### Values of shear modulus, volume per atom and density for crystals that contain silicon

The table below holds the shear modulus, volume per atom and density of 18 crystals that contain silicon. All values were calculated with r2SCAN+D3(BJ) in VASP 6.6.1.

```
crystal        structure  shear modulus (GPa)  volume per atom (Å³)  density (g/cm³)
SiGeBi2Te6          P31m                 12.7                33.872            6.296
Mg2Si       antifluorite                 53.6                20.720            2.049
SiBiTe3            P-31m                 12.4                33.660            6.116
Sr2Si       antifluorite                 20.1                36.420            3.090
Zr3SiS8            P-3m1                 24.7                21.613            3.574
Ba2Si       antifluorite                 12.1                42.364            3.955
SiGe3S8            I-42m                 20.7                21.757            3.196
SiC          zinc blende                206.8                10.226            3.256
SiSe2          CdI2 type                 28.1                21.475            4.795
Si2GeC             I-42d                108.8                14.778            3.956
Si2Te3S               P1                  6.2                33.019            3.948
Si4TeS7               P1                  7.2                26.087            2.463
SiGeS4            I4_1/a                 21.3                21.420            2.958
ZrSiS4              P2/m                 24.8                20.497            3.342
Si4GeSnC2            I-4                 92.3                15.779            4.311
SiS2            P4_2/nmc                 23.0                20.697            2.466
SiS2           CdI2 type                 34.2                18.049            2.828
SiTeS               Ima2                  6.5                30.393            3.419
```

- In the table, the highest shear modulus belongs to SiC (206.8 GPa) and the lowest shear modulus to Si2Te3S (6.2 GPa).
- On the whole, the volume per atom falls as the shear modulus rises, though not in every case.
- A counterexample is Sr2Si, whose shear modulus of 20.1 GPa is higher than the 7.2 GPa of Si4TeS7, while its volume per atom, 36.420 Å³, is larger than the 26.087 Å³ found for Si4TeS7.
- Among the crystals, 3 contain carbon. Their mean shear modulus is 136.0 GPa, that of the others 20.5 GPa.